**Computed values of change in volume per atom, density of states near the Fermi level and distance to the site's neighbours for platinum-doped crystals**

For 9 platinum-doped crystals, the change in volume per atom, density of states near the Fermi level and distance to the site's neighbours were calculated with r2SCAN, using VASP 6.6.1, and the results are collected in the following table.

| crystal | crystal structure | defect | change in volume (%) | DOS within 0.4 eV of the Fermi level (states/eV per atom) | mean distance to neighbours (Å) |
|---|---|---|---|---|---|
| YRh2Si2 | I4/mmm | Pt-doped, cell of 25 atoms | 0.2 | 0.42 | 2.4397 |
| TiNiSi4 | P4/mmm | Pt-doped, cell of 24 atoms | 2.4 | 0.31 | 2.4596 |
| Al4Ni3Cu | P4/mmm | Pt-doped, cell of 32 atoms | 1.6 | 0.31 | 2.5846 |
| MnPd | CsCl type | Pt-doped, cell of 32 atoms | 0.0 | 0.47 | 2.6862 |
| Al5CuWMo | P4/mmm | Pt-doped, cell of 32 atoms | 1.1 | 0.22 | 2.7257 |
| ThAlRh | P-62m | Pt-doped, cell of 27 atoms | 0.4 | 0.58 | 2.7869 |
| Ti3Au | Pm-3n | Pt-doped, cell of 32 atoms | −0.4 | 1.03 | 2.8130 |
| HfPd2 | I4/mmm | Pt-doped, cell of 27 atoms | 0.1 | 0.50 | 2.8318 |
| Ti2Ag | I4/mmm | Pt-doped, cell of 27 atoms | −0.8 | 0.65 | 2.8883 |

At one end of the range lies Pt-doped Ti2Ag, whose distance to the site's neighbours of 2.8883 Å is the largest in the table. At the other end lies Pt-doped YRh2Si2, with 2.4397 Å. The density of states near the Fermi level and the distance to the site's neighbours are seen to rise together in most cases, so that crystals with a higher density of states near the Fermi level tend to show a larger distance to the site's neighbours. An exception to this is found in Pt-doped YRh2Si2 and Pt-doped Al5CuWMo. The density of states near the Fermi level of Pt-doped YRh2Si2 is higher (0.42 states/eV per atom against 0.22 states/eV per atom), yet its distance to the site's neighbours is smaller, at 2.4397 Å compared with 2.7257 Å.